The following table gives the mean nearest-neighbour distance and elastic constant C44 of 6 crystals that contain titanium. The values are results of PBE+D3(BJ) calculations carried out in VASP.

```
crystal           mean nearest-neighbour distance (Å)  C44 (GPa)
Ti2Te3Se (P3m1)                                 2.698          8
TiSnSe4 (P3m1)                                  2.636          8
Hf2TiSe6 (P-3m1)                                2.628         17
HfTiSe3S (P3m1)                                 2.563         17
TiPBr (P3m1)                                    2.483         14
TiS2 (CdI2 type)                                2.408         21
```

Ti2Te3Se shows the largest mean nearest-neighbour distance in the table (2.698 Å), TiS2 the smallest (2.408 Å). On the whole, the mean nearest-neighbour distance is smaller where the elastic constant C44 is higher. A departure from this is found for Hf2TiSe6 and TiPBr. Although the elastic constant C44 of Hf2TiSe6 is higher (17 GPa versus 14 GPa), its mean nearest-neighbour distance is larger (2.628 Å versus 2.483 Å).